The table below lists the shear modulus, bulk modulus and formation energy of 15 crystals that contain oxygen, as calculated with SevenNet-l3i5 in SevenNet. It should be kept in mind that such calculations cannot establish whether every crystal listed can be made. Some are known only on paper.

```
crystal,structure,shear modulus (GPa),bulk modulus (GPa),formation energy (eV/atom)
Al3GaO6,R-3,109,177,-2.647
ZrGeSn2O8,Pm,88,185,-2.010
TaNbO4F2,P4/mmm,82,171,-2.764
Ti2TaNbO8,Pm,78,179,-2.785
Sc3InSi4O14,C2,67,157,-2.930
Nb4TlO5F,P4/mmm,60,118,-2.072
MgIn4CdO8,F-43m,49,134,-1.664
Zr3Hf3O2,C2,46,136,-1.373
Zn6AlGa3O12,Pm,46,159,-1.704
SiSn3O8,C2,42,105,-1.754
ZnCdSnO4,Imma,35,132,-1.290
Li2NbAsO6,R3,34,80,-1.964
Y4PClO4,C2/m,25,79,-2.945
La2YScO6,Pm,23,50,-3.431
ZrHf4SnO12,I222,11,62,-2.922
```

The highest formation energy in the table is found for ZnCdSnO4, at -1.290 eV/atom, and the lowest formation energy for La2YScO6, at -3.431 eV/atom. For the crystals listed here, the formation energy cannot be predicted from the bulk modulus in any clear way. With bulk modulus values of 80 GPa and 79 GPa, Li2NbAsO6 and Y4PClO4 are nearly matched, but the formation energy of Li2NbAsO6 (-1.964 eV/atom) differs clearly from that of Y4PClO4 (-2.945 eV/atom).